Crystals that contain zinc: mean nearest-neighbour distance, longitudinal speed of sound and minimum direct gap

Here are mean nearest-neighbour distance, longitudinal speed of sound and minimum direct gap for 11 crystals that contain zinc. Every value was calculated with r2SCAN, using the unnamed plane-wave code.

```
crystal     structure  mean nearest-neighbour distance (Å)  longitudinal speed of sound (km/s)  minimum direct gap (eV)
ZnGeP2          I-42d                                2.340                                6.16                      1.6
Zn5HgTe5S        P3m1                                2.591                                3.66                      0.3
Mg2ZnCdO4        Amm2                                1.982                                5.86                      2.1
ZnP4           P2_1/c                                2.235                                5.95                      0.5
Mg7ZnSe8         Cmmm                                2.708                                5.36                      1.8
Mg3ZnO4         Pm-3m                                2.111                                8.61                      4.3
ScZnAlO4          R3m                                1.926                                8.12                      3.8
Mg2ZnCdO4      P4/mmm                                2.198                                7.02                      3.0
Li4Zn4AsP3      P-43m                                2.484                                5.93                      1.3
ZnCdSeS          Pmm2                                2.436                                4.31                      1.5
ZnAlInO4         Imma                                1.970                                7.01                      2.8
```

There is a tendency for minimum direct gap and longitudinal speed of sound to rise together: where the minimum direct gap is larger, the longitudinal speed of sound is usually higher too. Not every crystal follows the trend. For Mg7ZnSe8 the minimum direct gap is 1.8 eV, larger than the 0.5 eV of ZnP4, and still its longitudinal speed of sound (5.36 km/s) is lower than that of ZnP4 (5.95 km/s). Splitting the table, the 5 crystals that contain oxygen average 7.32 km/s in longitudinal speed of sound, and the others 5.23 km/s.

Some of the crystals listed exist only on paper, and calculations of this kind do not settle whether all of them can be made.